Density of states near the Fermi level and maximum atomic spin moment of point defects in crystals that contain nickel

For 16 point defects in crystals that contain nickel, the density of states near the Fermi level and maximum atomic spin moment were calculated with r2SCAN, using the unnamed plane-wave code, and are listed in the table. All geometries had been relaxed with PBE prior to the calculations reported here.

| crystal | crystal structure | defect | DOS within 0.4 eV of the Fermi level (states/eV per atom) | max. spin moment of an atom (μB) |
|---|---|---|---|---|
| FeCoNi | P3m1 | Ni-on-Fe antisite, cell of 27 atoms | 0.97 | 2.922 |
| MgNi3C | Pm-3m | C vacancy, cell of 34 atoms | 0.60 | 0.358 |
| Fe2CoNi5 | Pmmm | Ni vacancy (site 4 of 4), cell of 31 atoms | 0.55 | 3.160 |
| Al2CoNi | Heusler | Fe-doped, cell of 32 atoms | 0.27 | 1.111 |
| FeNiPt | Cm | Pt-on-Fe antisite (next to 3 Fe, 6 Ni and 3 Pt), cell of 36 atoms | 0.75 | 3.289 |
| MnNi6O8 | Fm-3m | Mn-on-Ni antisite, cell of 30 atoms | 0.13 | 4.107 |
| Ni3Pt | Cu3Au type | C interstitial, cell of 33 atoms | 1.13 | 0.943 |
| YNi5 | P6/mmm | Sr-doped, cell of 36 atoms | 0.91 | 0.546 |
| Co2Ni2Ru | R-3m | 25% Mn | 1.07 | 2.980 |
| Fe6Co5Ni | Pmmm | 20% Zn | 0.64 | 3.105 |
| Fe2Ni2PdPt3 | Cmmm | 16.7% Au | 0.67 | 3.489 |
| Ni4Si3Ge | Pm | Co-doped, cell of 32 atoms | 0.29 | 1.931 |
| MnNiP | P-62m | Mn-on-Ni antisite, cell of 27 atoms | 0.52 | 3.136 |
| FeNi4 | I4/m | Pt-doped, cell of 30 atoms | 0.94 | 3.156 |
| Co2NiRh | Pmm2 | 25% Ru | 0.93 | 2.111 |
| FeNi6Os | C2/m | Fe-on-Os antisite, cell of 32 atoms | 0.94 | 3.256 |

At 1.13 states/eV per atom, the density of states near the Fermi level of the C interstitial in Ni3Pt is the highest in the set. At the other end is the Mn-on-Ni antisite in MnNi6O8, with 0.13 states/eV per atom. In this table, the maximum atomic spin moment and the density of states near the Fermi level show no clear relation to each other. The crystals the Mn-on-Ni antisite in MnNiP and Pt-doped FeNi4 have nearly the same maximum atomic spin moment (3.136 μB and 3.156 μB), but clearly different values of the density of states near the Fermi level: 0.52 states/eV per atom and 0.94 states/eV per atom.